The calculations used PBEsol in VASP and cover 6 crystals that contain aluminium. For each, the table gives the density, formation energy and volume per atom.

| crystal | structure | density (g/cm³) | formation energy (eV/atom) | volume per atom (Å³) |
|---|---|---|---|---|
| AlGa4As5 | I-4 | 4.96 | -0.3375 | 22.762 |
| Al2InBSb2AsP | Pmm2 | 4.64 | 0.0179 | 23.662 |
| Nb6AlSn | Pm-3 | 8.31 | -0.2014 | 17.566 |
| TaAlSn2O6 | P4/mmm | 7.51 | -2.2379 | 11.966 |
| TaAlNi | Cmmm | 10.42 | -0.2513 | 14.157 |
| Al2In2Sb3N | Cmm2 | 5.41 | -0.0316 | 25.423 |

Crystals with a larger volume per atom tend to have a higher formation energy as well. A departure from this pattern appears for AlGa4As5 and Nb6AlSn. The volume per atom is larger for AlGa4As5 (22.762 Å³) than for Nb6AlSn (17.566 Å³), yet the formation energy is lower for AlGa4As5 (-0.3375 eV/atom) than for Nb6AlSn (-0.2014 eV/atom). The highest formation energy in the table belongs to Al2InBSb2AsP, at 0.0179 eV/atom, and the lowest formation energy to TaAlSn2O6, at -2.2379 eV/atom. Calculations such as these cannot show whether every crystal in the set can be made. Some are known only on paper.